Computed shear modulus, longitudinal speed of sound and lattice parameter a of crystals of space group I4/mcm

The values of shear modulus, longitudinal speed of sound and lattice parameter a shown here for 12 crystals of space group I4/mcm come from r2SCAN calculations carried out in the unnamed plane-wave code.

| crystal | shear modulus (GPa) | longitudinal speed of sound (km/s) | a (Å) |
|---|---|---|---|
| Th2InH4 | 64 | 4.35 | 7.774 |
| Th2AlH4 | 68 | 4.71 | 7.644 |
| Th2GaH4 | 68 | 4.50 | 7.550 |
| In2Pt | 37 | 3.67 | 6.654 |
| RuSn2 | 69 | 4.84 | 6.379 |
| Ta2Ni | 99 | 4.91 | 6.188 |
| CuIr2 | 59 | 4.39 | 6.147 |
| Ta2Co | 82 | 4.76 | 6.080 |
| CoMo2 | 120 | 6.61 | 5.903 |
| RuGe2 | 79 | 5.58 | 5.797 |
| CoGe2 | 77 | 5.54 | 5.708 |
| V2Co | 65 | 6.55 | 5.625 |

Of all the entries, CoMo2 comes out with the highest shear modulus (120 GPa) and In2Pt with the lowest shear modulus (37 GPa). Broadly speaking, crystals whose shear modulus is higher mostly have a higher longitudinal speed of sound too. This does not hold for Ta2Co and V2Co. The shear modulus of Ta2Co is higher (82 GPa against 65 GPa), but its longitudinal speed of sound of 4.76 km/s is lower than the 6.55 km/s of V2Co. The 4 crystals that contain cobalt have a mean shear modulus of 86 GPa, compared with 68 GPa for the rest.